## Computed refractive index at 589 nm and band gap across crystals that contain fluorine

Here are calculated values for 11 crystals that contain fluorine, covering refractive index at 589 nm and band gap, obtained with PBEsol using GPAW 26.7.0.

| crystal | structure | refractive index at 589 nm | band gap (eV) |
|---|---|---|---|
| CaHF | P4/nmm | 1.84 | 2.435 |
| RbCdF3 | cubic perovskite | 1.59 | 2.987 |
| Sc2In2P3F3 | C2 | 3.46 | 0.355 |
| Ca4H7F | P-43m | 2.08 | 0.884 |
| CaHF | half-Heusler | 1.78 | 4.535 |
| NbTlF8 | Amm2 | 1.85 | 1.781 |
| TaTlF8 | Amm2 | 1.84 | 1.676 |
| NaCdF3 | cubic perovskite | 1.50 | 2.407 |
| CaF2 | fluorite | 1.54 | 7.211 |
| TiSnF6 | Fm-3m | 1.78 | 2.500 |
| CsCdF3 | cubic perovskite | 1.68 | 3.169 |

As a rough rule in this table, the band gap is smaller for crystals whose refractive index at 589 nm is higher, although not every pair follows it. One pair that goes against the trend is CaHF (half-Heusler) and NaCdF3. The refractive index at 589 nm is 1.78 for CaHF (half-Heusler) and 1.50 for NaCdF3, while the band gap is 4.535 eV and 2.407 eV, so the band gap of CaHF (half-Heusler) is larger despite its higher refractive index at 589 nm. Of all the entries, Sc2In2P3F3 shows the highest refractive index at 589 nm (3.46) and NaCdF3 the lowest (1.50).